### Shear modulus and bulk modulus for a set of crystals that contain silicon

This table summarizes calculated values of shear modulus and bulk modulus for 15 crystals that contain silicon. Each value comes from PET-OMAD-S, as implemented in UPET 0.3.1.

| crystal | shear modulus (GPa) | bulk modulus (GPa) |
|---|---|---|
| Si3Ge7 (R3m) | 43.17 | 70.87 |
| HfNbSiGe (Pmm2) | 37.95 | 134.99 |
| HfMoSi4 (Cmme) | 94.08 | 159.73 |
| WMoSi4 (P2) | 134.59 | 208.25 |
| Si5Ge4Sn (R3m) | 36.96 | 71.16 |
| Si8GeC7 (Pm) | 140.17 | 184.14 |
| ZrNbSi2 (Pmc2_1) | 96.87 | 154.54 |
| SiGe2Pb (Cm) | 26.05 | 54.18 |
| Si7Sn3 (I-4m2) | 29.39 | 69.31 |
| RuOs3Si4 (Im-3m) | 128.48 | 275.85 |
| Zr2PdPtSi4 (Pm) | 60.53 | 156.37 |
| HfPdSi (Pnma) | 90.02 | 165.20 |
| Cd2SiSnAs4 (Aem2) | 24.31 | 56.71 |
| SiGe4Sn (C2) | 32.35 | 53.39 |
| NbReSi4 (C2/m) | 143.64 | 194.64 |

The shear modulus ranges from 24.31 GPa for Cd2SiSnAs4 to 143.64 GPa for NbReSi4. Crystals with a higher bulk modulus tend to have a higher shear modulus as well. Not every pair follows this pattern. Although RuOs3Si4 has a higher bulk modulus than Si8GeC7, 275.85 GPa versus 184.14 GPa, its shear modulus of 128.48 GPa is lower than that of Si8GeC7, which is 140.17 GPa. The 4 crystals that contain tin have a mean shear modulus of 30.75 GPa, compared with 90.50 GPa for the rest.